The table below lists the maximum zone-centre phonon frequency without LO shift and shear modulus of 14 crystals of space group I4mm, all calculated with MACE-MPA-0+D3(BJ) in MACE.

```
crystal,"max. phonon at Γ, no LO shift (cm⁻¹)",shear modulus (GPa)
Sr3HfSnO7,716.80,78.0
Sr3HfGeO7,716.38,83.9
Sc3AlGaN5,700.60,137.1
Y2Sc2InN5,626.73,128.2
YGaPbO4,623.92,63.5
Y2Sc4InN7,620.84,137.6
BaLaGaO4,571.20,58.9
MgSn7O8,571.05,22.7
ScBiSeO2,499.52,19.1
Na2InAgO2,494.84,8.4
ScBiTeO2,475.49,37.0
ZnSn7O8,457.40,19.4
Ba2Ca2BiAsS,370.35,17.8
MgSnS2,319.66,21.3
```

As a rule, though with exceptions, the shear modulus is higher where the maximum zone-centre phonon frequency without LO shift is higher. This does not hold for Sr3HfSnO7 and Y2Sc4InN7, though: the maximum zone-centre phonon frequency without LO shift of Sr3HfSnO7 is higher (716.80 cm⁻¹ compared with 620.84 cm⁻¹), yet its shear modulus is lower than that of Y2Sc4InN7 (78.0 GPa compared with 137.6 GPa). Splitting the table: 3 crystals contain nitrogen, and their mean shear modulus is 134.3 GPa, against 39.1 GPa for the remaining ones. The shear modulus runs from 8.4 GPa for Na2InAgO2 up to 137.6 GPa for Y2Sc4InN7. The maximum zone-centre phonon frequency without LO shift hardly differs between YGaPbO4 (623.92 cm⁻¹) and Y2Sc4InN7 (620.84 cm⁻¹), yet the shear modulus does: 63.5 GPa against 137.6 GPa.